Data set of density, band gap and mean nearest-neighbour distance for crystals that contain iodine

Here you will find calculated values of the density, band gap and mean nearest-neighbour distance for 7 crystals that contain iodine. The calculations were done with rSCAN in GPAW.

```
crystal,density (g/cm³),band gap (eV),mean nearest-neighbour distance (Å)
LiI (rock salt),4.05,4.96,3.02
Zn2PI (P3m1),4.58,1.21,2.41
NaI (rock salt),3.68,4.35,3.23
Na3LiI4 (Pm-3m),3.74,4.44,3.19
KI (rock salt),3.10,4.50,3.54
NaAgIBr (R3m),4.95,2.50,2.98
RbI (rock salt),3.48,4.36,3.70
```

- In most cases, a crystal whose density is higher has a mean nearest-neighbour distance that is smaller, although there are exceptions.
- Not every pair follows the trend. NaAgIBr, whose density is higher than that of Zn2PI (4.95 g/cm³ versus 4.58 g/cm³), has a mean nearest-neighbour distance of 2.98 Å, which is larger than the 2.41 Å found for Zn2PI.
- The series LiI 4.05 g/cm³, NaI 3.68 g/cm³, KI 3.10 g/cm³, RbI 3.48 g/cm³ replaces one element by the next heavier member of its group each time. The density does not change in one direction throughout.